Calculated ionisation energy and minimum direct gap of sheets that contain sulfur

For 6 sheets that contain sulfur, the ionisation energy and minimum direct gap were calculated with optB88-vdW using Quantum ESPRESSO 7.5, and the results are collected in the following table. Structural relaxation was done separately, with PBE+D3(BJ), before the properties were calculated.

```
crystal                    form  ionisation energy (eV)  minimum direct gap (eV)
MoS2                   4 layers                     5.5                    1.722
WMoSe2S2           single layer                     5.7                    1.722
Sb2S3                  3 layers                     5.8                    0.429
WS2                single layer                     6.0                    1.921
HfS2                   4 layers                     6.6                    1.896
SnS2      turned 180°, S over S                     6.9                    1.621
```

In this set, WS2 stands at the top in minimum direct gap, with 1.921 eV, and Sb2S3 at the bottom, with 0.429 eV. No clear connection between the ionisation energy and the minimum direct gap can be seen among these crystals.